**Crystals that contain tin compared by effective electron mass, maximum zone-centre phonon frequency without LO shift and volume per atom**

The table lists the effective electron mass, maximum zone-centre phonon frequency without LO shift and volume per atom of 7 crystals that contain tin. All values were calculated with PBE in SIESTA 5.4.2.

| crystal | electron mass (mₑ) | max. phonon at Γ, no LO shift (cm⁻¹) | volume per atom (Å³) |
|---|---|---|---|
| ZnSnTeSe (P3m1) | 0.40 | 220 | 32.68 |
| Rb2Sn2O3 (R-3m) | 0.33 | 634 | 24.84 |
| Si2SnS6 (C2) | 0.48 | 522 | 24.25 |
| SrSnO3 (cubic perovskite) | 0.15 | 659 | 14.12 |
| ZrGe2SnO6 (Fm-3m) | 0.31 | 841 | 13.90 |
| SnO2 (P4_2/nmc) | 0.12 | 663 | 12.12 |
| Si4SnC5 (I-4m2) | 0.30 | 868 | 11.70 |

Of all entries, Si2SnS6 shows the largest effective electron mass (0.48 mₑ). The smallest effective electron mass belongs to SnO2 (0.12 mₑ). Crystals with a larger effective electron mass mostly have a larger volume per atom as well. The tendency has exceptions. Si2SnS6 and ZnSnTeSe do not fit the tendency. The effective electron mass is 0.48 mₑ for Si2SnS6 and 0.40 mₑ for ZnSnTeSe. The volume per atom is 24.25 Å³ for Si2SnS6 and 32.68 Å³ for ZnSnTeSe, so the volume per atom of Si2SnS6 is smaller. The mean effective electron mass is 0.23 mₑ for the 4 crystals that contain oxygen. It is 0.39 mₑ for the remaining ones.